Calculated mean nearest-neighbour distance and band gap of films with (0001) faces that contain germanium

The table lists the mean nearest-neighbour distance and band gap of 6 films with (0001) faces that contain germanium, which I calculated with PBE in the unnamed code.

```
crystal          crystal structure                     film  mean nearest-neighbour distance (Å)  band gap (eV)
Ge3N4(0001)                 P6_3/m                    7.8 Å                                 1.81           0.70
Mg2TiGeO6(0001)                  –   9 Å, Ge at the surface                                 1.84           3.46
MgGeO3(0001)                   R-3                   13.9 Å                                 1.92           3.63
TiGe(0001)                P6_3/mmc                   12.7 Å                                 2.53           0.00
Li2AgGe(0001)                 R-3m                   14.4 Å                                 2.60           0.00
Al3Ge2(0001)                     –  12 Å, Ge at the surface                                 2.84           0.00
```

In general, where the mean nearest-neighbour distance is larger, the band gap tends to be smaller. MgGeO3(0001) and Ge3N4(0001) go against this. MgGeO3(0001) has the larger mean nearest-neighbour distance of the two (1.92 Å against 1.81 Å), but its band gap of 3.63 eV is larger than the 0.70 eV of Ge3N4(0001). The mean nearest-neighbour distance hardly separates Ge3N4(0001) (1.81 Å) from Mg2TiGeO6(0001) (1.84 Å), but the band gap does, at 0.70 eV and 3.46 eV.